**Results for crystals of space group I-4m2 that contain nitrogen: density, volume per atom and formation energy**

Using UPET 0.3.1 with PET-OMAD-S, we computed density, volume per atom and formation energy for 19 crystals of space group I-4m2 that contain nitrogen. The values follow. Unlike the other columns, the mean atomic mass follows from the formula alone.

```json
[
  {"crystal": "Ti4CN", "density (g/cm³)": 4.7, "mean atomic mass (u)": 36.2, "volume per atom (Å³)": 12.7, "formation energy (eV/atom)": -1.09},
  {"crystal": "AlGaPN", "density (g/cm³)": 4.6, "mean atomic mass (u)": 35.4, "volume per atom (Å³)": 12.9, "formation energy (eV/atom)": 0.02},
  {"crystal": "Ga3BiN2", "density (g/cm³)": 7.3, "mean atomic mass (u)": 74.4, "volume per atom (Å³)": 16.8, "formation energy (eV/atom)": -0.16},
  {"crystal": "AlGa2In2N5", "density (g/cm³)": 6.1, "mean atomic mass (u)": 46.6, "volume per atom (Å³)": 12.7, "formation energy (eV/atom)": -0.50},
  {"crystal": "Ti2Mo2CN", "density (g/cm³)": 7.1, "mean atomic mass (u)": 52.3, "volume per atom (Å³)": 12.3, "formation energy (eV/atom)": -0.70},
  {"crystal": "Al3As2N", "density (g/cm³)": 3.8, "mean atomic mass (u)": 40.8, "volume per atom (Å³)": 17.8, "formation energy (eV/atom)": -0.50},
  {"crystal": "YGa2N3", "density (g/cm³)": 5.6, "mean atomic mass (u)": 45.1, "volume per atom (Å³)": 13.3, "formation energy (eV/atom)": -0.80},
  {"crystal": "TiAlN", "density (g/cm³)": 4.2, "mean atomic mass (u)": 29.6, "volume per atom (Å³)": 11.6, "formation energy (eV/atom)": -0.93},
  {"crystal": "Al2GaAsN2", "density (g/cm³)": 4.4, "mean atomic mass (u)": 37.8, "volume per atom (Å³)": 14.1, "formation energy (eV/atom)": -0.59},
  {"crystal": "YAlGa2N4", "density (g/cm³)": 6.0, "mean atomic mass (u)": 38.9, "volume per atom (Å³)": 10.7, "formation energy (eV/atom)": -0.72},
  {"crystal": "TiTa2NbN4", "density (g/cm³)": 11.3, "mean atomic mass (u)": 69.8, "volume per atom (Å³)": 10.2, "formation energy (eV/atom)": -1.35},
  {"crystal": "Hf4CN", "density (g/cm³)": 13.0, "mean atomic mass (u)": 123.3, "volume per atom (Å³)": 15.8, "formation energy (eV/atom)": -1.03},
  {"crystal": "In3AsN2", "density (g/cm³)": 6.5, "mean atomic mass (u)": 74.6, "volume per atom (Å³)": 19.1, "formation energy (eV/atom)": 0.07},
  {"crystal": "YSc2GaN4", "density (g/cm³)": 5.4, "mean atomic mass (u)": 38.1, "volume per atom (Å³)": 11.7, "formation energy (eV/atom)": -1.43},
  {"crystal": "Al2InN3", "density (g/cm³)": 4.9, "mean atomic mass (u)": 35.1, "volume per atom (Å³)": 12.0, "formation energy (eV/atom)": -0.94},
  {"crystal": "WMoN", "density (g/cm³)": 13.7, "mean atomic mass (u)": 97.9, "volume per atom (Å³)": 11.9, "formation energy (eV/atom)": -0.32},
  {"crystal": "In5AsP2N2", "density (g/cm³)": 5.7, "mean atomic mass (u)": 73.9, "volume per atom (Å³)": 21.5, "formation energy (eV/atom)": 0.01},
  {"crystal": "ScAl2N3", "density (g/cm³)": 3.3, "mean atomic mass (u)": 23.5, "volume per atom (Å³)": 11.6, "formation energy (eV/atom)": -1.49},
  {"crystal": "In3As2N", "density (g/cm³)": 6.0, "mean atomic mass (u)": 84.7, "volume per atom (Å³)": 23.3, "formation energy (eV/atom)": 0.02}
]
```

The largest volume per atom belongs to In3As2N (23.3 Å³), the smallest to TiTa2NbN4 (10.2 Å³). Crystals whose volume per atom is larger tend to have a higher formation energy as well. One case against the tendency is Hf4CN versus WMoN: volume per atom 15.8 Å³ against 11.9 Å³, but formation energy -1.03 eV/atom against -0.32 eV/atom, so the formation energy of Hf4CN is lower. Averaged over the 5 crystals that contain arsenic, the volume per atom is 19.2 Å³. For the rest it is 12.6 Å³. With almost equal volumes per atom of 11.7 Å³ and 11.9 Å³, YSc2GaN4 and WMoN still differ clearly in formation energy: -1.43 eV/atom against -0.32 eV/atom.

These calculations say nothing about whether all of the crystals can be made. Some are known only on paper.